**A comparison of minimum direct gap, density and effective hole mass in crystals that contain titanium**

In the following table, 7 crystals that contain titanium are compared by their minimum direct gap, density and effective hole mass. These values come from calculations with r2SCAN+D3(BJ) in VASP. The column with the mean atomic mass follows from the formula alone and is not a calculated result.

| crystal | structure | mean atomic mass (u) | minimum direct gap (eV) | density (g/cm³) | hole mass (mₑ) |
|---|---|---|---|---|---|
| TiSnSe2S2 | P3m1 | 64.77 | 0.522 | 4.745 | 0.209 |
| TiSn2Se2S4 | P3m1 | 63.50 | 0.543 | 4.633 | 0.216 |
| TiPBr | P3m1 | 52.91 | 1.498 | 4.033 | 0.936 |
| ZrHfTi2S8 | P2/m | 51.83 | 0.555 | 4.144 | 0.670 |
| ZrTiSe2S2 | P3m1 | 60.19 | 0.464 | 4.480 | 0.209 |
| TiBr4 | C2/c | 73.50 | 2.051 | 4.173 | 0.994 |
| TiPt2Se4S2 | Cm | 90.89 | 0.753 | 7.207 | 0.830 |

On the whole, the effective hole mass tends to be larger where the minimum direct gap is larger. For the crystals that contain selenium, 4 in total, the mean minimum direct gap is 0.571 eV. For the rest it is 1.368 eV.